For each of 12 crystals of space group I-42m that contain sulfur, the file records the density, volume per atom and lattice parameter c as calculated with HSE06 using VASP.

| crystal | density (g/cm³) | volume per atom (Å³) | c (Å) |
|---|---|---|---|
| InCd2CuS4 | 4.67 | 23.6 | 11.5505 |
| GaAgHg2S4 | 6.15 | 23.9 | 11.1501 |
| GaCd2AuS4 | 5.51 | 23.4 | 11.2067 |
| ZnAg2SnS4 | 4.73 | 23.2 | 12.2154 |
| Cu2HgSnS4 | 5.53 | 21.6 | 10.9581 |
| Cu2HgSiS4 | 5.15 | 19.5 | 10.4243 |
| NbCu3S4 | 4.48 | 19.1 | 10.6190 |
| GaCd2CuS4 | 4.55 | 22.2 | 11.2722 |
| ScGaAg2S4 | 4.13 | 23.0 | 11.7083 |
| Mg2AlCuS4 | 2.70 | 20.5 | 10.8782 |
| GaInCu2S4 | 4.50 | 20.3 | 10.9270 |
| Be2GaCuS4 | 3.52 | 16.5 | 10.2258 |

Sorting the table by lattice parameter c shows that the volume per atom is mostly larger where the lattice parameter c is larger, though not in every case. One counter-example is ScGaAg2S4, whose lattice parameter c of 11.7083 Å is larger than the 11.1501 Å of GaAgHg2S4. Even so, its volume per atom is smaller, at 23.0 Å³ compared with 23.9 Å³. Likewise, ZnAg2SnS4 has a larger lattice parameter c than InCd2CuS4 (12.2154 Å versus 11.5505 Å), whilst its volume per atom is smaller (23.2 Å³ versus 23.6 Å³). Averaged over the 3 entries that contain silver, the lattice parameter c is 11.6913 Å, compared with 10.8958 Å for the rest.